## Table of volume per atom and formation energy, crystals that contain tantalum

For 9 crystals that contain tantalum, the volume per atom and formation energy were calculated in SIESTA 5.4.2 with BLYP. The results are tabulated here. Mean atomic mass: from the formula, not computed.

```
crystal            mean atomic mass (u)  volume per atom (Å³)  formation energy (eV/atom)
Ta2Ag (CdI2 type)                 156.6                 18.90                       0.357
ScTaPd2Ge2 (R3m)                   97.3                 19.59                      -0.536
Ti3TaNbRu5 (Pm)                    92.3                 15.80                      -0.597
ScTaPd2Si2 (R3m)                   82.5                 18.85                      -0.549
Ta4NbVN6 (P3)                      79.3                 11.64                      -1.300
TiTaSi2 (Cmmm)                     71.2                 16.27                      -0.163
KTaO3 (R-3)                        53.6                 16.20                      -2.867
Na2TaNbO6 (C2)                     41.6                 14.42                      -2.737
Na2TaNbO6 (R3)                     41.6                 12.62                      -2.803
```

A larger volume per atom mostly goes with a higher formation energy in this table. One case against the trend: for KTaO3 the volume per atom is 16.20 Å³ and the formation energy is -2.867 eV/atom, for Ta4NbVN6 the volume per atom is 11.64 Å³ and the formation energy is -1.300 eV/atom. The larger volume per atom here comes with the lower formation energy.

TiTaSi2 (16.27 Å³) and KTaO3 (16.20 Å³) match in volume per atom. Their formation energy differs: -0.163 eV/atom for TiTaSi2, -2.867 eV/atom for KTaO3. ScTaPd2Ge2 has the largest volume per atom in the table (19.59 Å³), and Ta4NbVN6 has the smallest volume per atom (11.64 Å³).